# The band gap and mean nearest-neighbour distance of crystals that contain selenium

The following table contains the band gap and mean nearest-neighbour distance of 9 crystals that contain selenium. None of the values are measured. They were obtained from calculations with r2SCAN+D3(BJ)-ATM+SOC in the unnamed plane-wave code. While the other quantities were calculated, the mean atomic mass is obtained simply from the formula.

| crystal | structure | band gap (eV) | mean atomic mass (u) | mean nearest-neighbour distance (Å) |
|---|---|---|---|---|
| H4SeCN2 | Pmc2_1 | 3.22 | 15 | 1.16 |
| ZnBeTeSe | P1 | 1.95 | 70 | 2.36 |
| ZnSe | zinc blende | 1.80 | 72 | 2.44 |
| MoSeS | P-3m1 | 0.64 | 69 | 2.47 |
| MoSeS | P-6m2 | 0.64 | 69 | 2.47 |
| MoSe2 | P6_3/mmc | 1.02 | 85 | 2.53 |
| InSe | P6_3/mmc | 0.86 | 97 | 2.64 |
| In4Te2SeS | P3m1 | 0.30 | 103 | 2.71 |
| InSe | rock salt | 0.00 | 97 | 2.92 |

In this set, H4SeCN2 stands at the top in band gap, with 3.22 eV, and InSe (rock salt) at the bottom, with 0.00 eV. Crystals with a larger band gap tend to have a smaller mean nearest-neighbour distance, although the relation is not strict. A case that does not fit is that of MoSe2 and MoSeS (P-3m1). The band gap is 1.02 eV for MoSe2 and 0.64 eV for MoSeS (P-3m1), and the mean nearest-neighbour distance is 2.53 Å and 2.47 Å, so the crystal with the larger band gap here has the larger mean nearest-neighbour distance.